This table covers 16 crystals that contain lutetium. Their Debye temperature, shear modulus and mean nearest-neighbour distance were calculated in MACE at the MACE-MPA-0 level. Mean atomic masses come from the chemical formulas, not from the calculations.

| crystal | structure | mean atomic mass (u) | elastic Debye temperature (K) | shear modulus (GPa) | mean nearest-neighbour distance (Å) |
|---|---|---|---|---|---|
| LuTiB4 | Immm | 44 | 843.68 | 228.77 | 2.0224 |
| LuAl2N3 | Immm | 45 | 637.19 | 128.15 | 2.0672 |
| LuYNb2O8 | P1 | 48 | 478.49 | 71.75 | 2.0406 |
| Lu2Ti2O7 | Fd-3m | 51 | 543.21 | 100.00 | 2.0189 |
| Lu2ScAlO6 | R3 | 52 | 488.21 | 82.31 | 2.0225 |
| Lu2NbAlO7 | Cm | 53 | 384.57 | 48.00 | 1.8953 |
| LuSc2InN4 | P2/m | 54 | 612.67 | 136.51 | 2.2743 |
| LuMgNO | P4/mmm | 57 | 602.47 | 140.58 | 2.2160 |
| LuGaO3 | R3c | 59 | 414.93 | 66.76 | 2.0027 |
| Lu3AlO6 | Cm | 65 | 343.05 | 48.85 | 2.0102 |
| Lu2Hf2O7 | Fd-3m | 74 | 465.68 | 104.66 | 2.1155 |
| LuAg | CsCl type | 141 | 224.45 | 37.91 | 3.0901 |
| La3Lu | Imm2 | 148 | 135.59 | 12.39 | 3.6495 |
| Lu2BiSb | R-3m | 170 | 197.35 | 32.68 | 3.0588 |
| LuYHg6 | R-3m | 183 | 107.05 | 10.71 | 3.0866 |
| LuHg | CsCl type | 188 | 175.51 | 29.89 | 3.1581 |

Of all entries, LuTiB4 has the highest shear modulus, at 228.77 GPa, and LuYHg6 the lowest, at 10.71 GPa. On the whole, entries whose Debye temperature is higher also show a higher shear modulus. Despite a Debye temperature of 637.19 K, higher than the 602.47 K of LuMgNO, LuAl2N3 has a shear modulus of 128.15 GPa, which is lower than the 140.58 GPa of LuMgNO. Lu2ScAlO6 is another exception: its Debye temperature of 488.21 K is higher than the 465.68 K of Lu2Hf2O7, yet its shear modulus of 82.31 GPa is lower than the 104.66 GPa of Lu2Hf2O7.